The following table gives volume per atom, formation energy and net spin moment per atom for 9 crystals of space group P2/m that contain tin. The values were obtained from PBE calculations performed with VASP. The mean atomic mass column follows from the formulas and is not an outcome of the calculations.

```
crystal,volume per atom (Å³),mean atomic mass (u),formation energy (eV/atom),net moment per atom (μB)
La3Mn2Sn7,26.34,113.1,-0.452,0.0
Zr2MoSnTe8,31.26,118.2,-0.440,0.1
CoAgAu2Sn4,21.77,129.4,-0.092,0.1
FeCoSn2,17.51,88.0,-0.025,0.4
ZnCo2Ni2Sn11,22.29,100.4,0.073,0.0
Co3Ag3Au2Sn4,17.71,114.1,0.101,0.2
ZnFe6Sn,13.40,64.9,0.195,1.8
Mn11In4Sn,15.84,73.9,0.269,0.2
Cr7Cd2Sn6,20.09,86.7,0.282,0.2
```

The formation energy ranges from -0.452 eV/atom for La3Mn2Sn7 to 0.282 eV/atom for Cr7Cd2Sn6. Crystals with a higher mean atomic mass tend to have a lower formation energy. The tendency does not hold for CoAgAu2Sn4 compared with La3Mn2Sn7. Although the mean atomic mass of CoAgAu2Sn4 is higher, 129.4 u as opposed to 113.1 u, its formation energy of -0.092 eV/atom is higher than the -0.452 eV/atom of La3Mn2Sn7.